Table of defect formation energy, maximum shift of a host atom and density of states near the Fermi level for lithium interstitials

This table collects our PBEsol results for the defect formation energy, maximum shift of a host atom and density of states near the Fermi level of 9 lithium interstitials. We run all calculations in GPAW.

```
crystal   crystal structure                             defect  defect formation energy (eV)  max. shift of a host atom (Å)  DOS within 0.4 eV of the Fermi level (states/eV per atom)
YAs               rock salt  Li interstitial, cell of 33 atoms                          0.41                          0.197                                                        0.1
InB2AsP2              I-4m2  Li interstitial, cell of 31 atoms                          0.96                          0.151                                                        0.1
Li4RhH4                I4/m  Li interstitial, cell of 37 atoms                          1.56                          0.401                                                        0.1
SiGe2Sn                P3m1  Li interstitial, cell of 37 atoms                         -0.30                          0.060                                                        0.1
Li2Si                  R-3m  Li interstitial, cell of 25 atoms                         -0.39                          0.144                                                        0.2
LiAl                  Fd-3m  Li interstitial, cell of 33 atoms                          2.05                          0.747                                                        0.2
WS3                    Imma  Li interstitial, cell of 33 atoms                         -1.84                          0.121                                                        0.5
Li                     R-3m  Li interstitial, cell of 49 atoms                          0.65                          1.202                                                        0.4
Si2GeC                P-4m2  Li interstitial, cell of 33 atoms                          0.47                          0.085                                                        0.2
```

The Li interstitial in Li has the largest maximum shift of a host atom in the table, 1.202 Å, and the Li interstitial in SiGe2Sn has the smallest maximum shift of a host atom, 0.060 Å. Crystals with a higher defect formation energy mostly have a larger maximum shift of a host atom as well. The Li interstitial in Li4RhH4 and the Li interstitial in Li go against this tendency: the Li interstitial in Li4RhH4 has the higher defect formation energy (1.56 eV against 0.65 eV), yet its maximum shift of a host atom is smaller, 0.401 Å against 1.202 Å. Among the crystals that contain lithium, 4 in all, the mean maximum shift of a host atom is 0.623 Å. For the rest it is 0.123 Å.